### Distance to the site's neighbours and substitution energy: results for antimony-doped crystals

Calculations with PET-OMAD-S in UPET 0.3.1 gave distance to the site's neighbours and substitution energy for 8 antimony-doped crystals, as tabulated below.

\begin{tabular}{lrrrr}
\hline
crystal & crystal structure & defect & mean distance to neighbours (Å) & substitution energy (eV) \\
\hline
Si3Ge3N8 & R-3m & Sb-doped, cell of 28 atoms & 2.05 & 5.2 \\
NiMoP & P-62m & Sb-doped, cell of 27 atoms & 2.39 & 3.0 \\
Ni3Si & Cu3Au type & Sb-doped, cell of 32 atoms & 2.54 & 1.8 \\
Si & R-3m & Sb-doped, −2.4\% biaxial strain in the (111) plane, cell of 32 atoms & 2.54 & 1.1 \\
Si4Ge5Sn & R3m & Sb-doped, cell of 30 atoms & 2.65 & 0.7 \\
Ge11Sn5 & Pmm2 & Sb-doped, cell of 32 atoms & 2.69 & 0.4 \\
Ta4As3P & C2 & Sb-doped, cell of 32 atoms & 2.70 & 1.6 \\
Ti2Sn & P6\_3/mmc & Sb-doped, cell of 36 atoms & 2.90 & -0.2 \\
\hline
\end{tabular}

Values of distance to the site's neighbours range from 2.05 Å for Sb-doped Si3Ge3N8 to 2.90 Å for Sb-doped Ti2Sn. Distance to the site's neighbours generally runs against substitution energy: crystals whose substitution energy is higher mostly have a smaller distance to the site's neighbours. Compare Sb-doped Ta4As3P and Sb-doped Si4Ge5Sn: Sb-doped Ta4As3P has the higher substitution energy (1.6 eV, 0.7 eV), yet its distance to the site's neighbours of 2.70 Å is larger than that of Sb-doped Si4Ge5Sn, 2.65 Å. Of the crystals, 3 contain tin. Their distance to the site's neighbours averages 2.75 Å, against 2.44 Å for the remainder.

The defects are neutral. Their energies are for atoms exchanged with the pure elements.